For 9 crystals that contain antimony, we calculated density and volume per atom with PBE in VASP. The results are in the table. The mean atomic mass is not a calculated result. It follows from the formula.

```
crystal	structure	mean atomic mass (u)	density (g/cm³)	volume per atom (Å³)
Sb2Te4O	R-3m	109.99	6.686	27.32
MgSnSb2	P3m1	96.63	4.470	35.90
AlGa2Sb3	P4/mmm	88.62	6.278	23.44
Si2Sb2Te	P-3m1	85.46	5.627	25.22
Ga5Sb2As3	I-4m2	81.69	5.188	26.14
ScB2Sb3	P6/mmm	71.98	5.970	20.02
SbS3	Fm-3m	54.48	4.823	18.76
SbS5	Cmmm	47.01	4.070	19.18
B4SbP3	Pmm2	32.24	4.056	13.20
```

Crystals with a larger volume per atom mostly have a higher mean atomic mass as well. The trend fails for Ga5Sb2As3 and AlGa2Sb3. Ga5Sb2As3 has the larger volume per atom of the two, 26.14 Å³ against 23.44 Å³. Still, its mean atomic mass is lower, at 81.69 u against 88.62 u. The volume per atom is largest for MgSnSb2, with 35.90 Å³, and smallest for B4SbP3, with 13.20 Å³.